For 9 crystals that contain oxygen, we calculated the minimum direct gaps with HSE06 in VASP, and the results are gathered in the table below. Before these calculations, the structures were relaxed with a different method, PBEsol. The mean atomic mass follows from the formula and does not depend on the calculations.

```
crystal                    mean atomic mass (u)  minimum direct gap (eV)
YAlO3 (R-3c)                               32.8                      6.9
YNbO4 (I4_1/a)                             41.0                      5.6
Sr2CeSnO6 (P4/mmm)                         53.0                      4.5
KNbO3 (Amm2)                               36.0                      4.2
MgTiO3 (cubic perovskite)                  24.0                      3.7
Li2NbBiO6 (R-3)                            41.2                      3.1
Ti3GeO8 (Immm)                             28.7                      3.1
Mg2Pd3O8 (P6_3mc)                          38.1                      2.5
Zn4S3O (P3m1)                              46.7                      2.0
```

Knowing the minimum direct gap of a crystal here tells us little about its mean atomic mass. For the minimum direct gap, the two extremes are YAlO3, at 6.9 eV, and Zn4S3O, at 2.0 eV.